For 6 crystals that contain aluminium, minimum direct gaps were calculated with WC in ABINIT 10.8.3 and are tabulated below. All crystal structures had been relaxed with PBEsol before these calculations. The mean atomic mass is taken from the formula rather than computed.

```
crystal    structure  mean atomic mass (u)  minimum direct gap (eV)
AlInAs2        P-4m2                 72.91                    0.597
AlGaIn2O6         R3                 42.23                    2.126
Ga3AlN4         P3m1                 36.52                    2.317
AlInO3      P6_3/mmc                 37.96                    2.598
AlBN2          P-4m2                 16.45                    2.984
ScAl2GaN4         Pm                 28.08                    3.185
```

ScAl2GaN4 shows the largest minimum direct gap here (3.185 eV), while AlInAs2 shows the smallest (0.597 eV). Broadly, a crystal with a larger minimum direct gap has a lower mean atomic mass. One case against the tendency is AlInO3 versus Ga3AlN4: minimum direct gap 2.598 eV against 2.317 eV, but mean atomic mass 37.96 u against 36.52 u, so the mean atomic mass of AlInO3 is higher. For the 3 entries that contain indium, the mean minimum direct gap comes to 1.774 eV, compared with 2.829 eV for the rest.